The net spin moment per atom and maximum atomic orbital moment reported here for 9 crystals that contain arsenic are calculated values. They were obtained with VASP, using PBEsol+SOC. The structures used here were obtained from a previous relaxation with PBEsol. Mean atomic masses were obtained from the chemical formulas rather than from the calculations.

```
crystal              net moment per atom (μB)  mean atomic mass (u)  max. orbital moment of an atom (μB)
Mn2FeAs6C6 (P-31m)                        0.7                  45.8                                 0.01
Mn3As (Pm-3n)                             0.8                  59.9                                 0.01
Fe3As (Pm-3n)                             1.7                  60.6                                 0.05
Co3As (Pm-3n)                             1.0                  62.9                                 0.08
FeNiAs (P-62m)                            0.5                  63.2                                 0.05
SrVNiAs2 (I-4m2)                          0.2                  69.4                                 0.01
SrMnNiAs2 (I-4m2)                         0.6                  70.2                                 0.01
Ca2Eu2As2O (I4/mmm)                       2.0                  78.6                                 0.28
Eu4As2O (I4/mmm)                          4.0                 110.5                                 0.30
```

Where the net spin moment per atom is larger, the maximum atomic orbital moment is mostly larger too. An exception to this trend is Mn3As: its net spin moment per atom is larger than that of FeNiAs (0.8 μB vs 0.5 μB), yet its maximum atomic orbital moment is smaller (0.01 μB vs 0.05 μB).